Crystals of space group P1: density and volume per atom

Calculated with PBEsol in VASP 6.6.1: density and volume per atom of 14 crystals of space group P1. The mean atomic mass is not a calculated result. It follows from the formula.

| crystal | density (g/cm³) | mean atomic mass (u) | volume per atom (Å³) |
|---|---|---|---|
| Ag3Sn2Pb5Bi2Te12 | 8.1 | 147.8 | 30.2 |
| K2MgZnF6 | 3.6 | 28.2 | 13.0 |
| Hf3Al3W2Mo2N10 | 11.0 | 65.8 | 9.9 |
| Mg3SnSe4 | 4.8 | 63.4 | 22.0 |
| Ge8S7 | 4.4 | 53.7 | 20.4 |
| Sr8ZrTi7O24 | 5.2 | 37.8 | 12.1 |
| NaScTe2 | 5.1 | 80.8 | 26.4 |
| Tl | 11.9 | 204.4 | 28.6 |
| Ta4O | 15.8 | 148.0 | 15.6 |
| InGeCl5 | 3.0 | 52.1 | 28.5 |
| Bi2Te3 | 8.0 | 160.2 | 33.3 |
| TiO | 5.6 | 31.9 | 9.4 |
| GaInAs2 | 5.4 | 83.6 | 25.5 |
| As2Se | 5.8 | 76.3 | 21.9 |

The density ranges from 3.0 g/cm³ for InGeCl5 to 15.8 g/cm³ for Ta4O. Mean atomic mass and density tend to rise together. A higher mean atomic mass usually comes with a higher density. Against the trend, Mg3SnSe4 has a higher mean atomic mass than TiO, 63.4 u against 31.9 u, and a density that is lower, 4.8 g/cm³ against 5.6 g/cm³. More room per atom explains why Mg3SnSe4 falls below TiO in density. The volume per atom is 22.0 Å³ for Mg3SnSe4 and 9.4 Å³ for TiO. With density equal to mean atomic mass over volume per atom, this outweighs the heavier atoms of Mg3SnSe4. Also against the tendency: GaInAs2 has a higher mean atomic mass than Hf3Al3W2Mo2N10 (83.6 u and 65.8 u), while its density is lower (5.4 g/cm³ and 11.0 g/cm³). The heavier atoms of GaInAs2 would raise its density, but they take up more room: 25.5 Å³ per atom, versus 9.9 Å³ for Hf3Al3W2Mo2N10. Since density is mean atomic mass over volume per atom, this is what makes GaInAs2 the less dense crystal. Nearly equal mean atomic mass (147.8 u for Ag3Sn2Pb5Bi2Te12, 148.0 u for Ta4O) comes here with clearly different density, 8.1 g/cm³ against 15.8 g/cm³.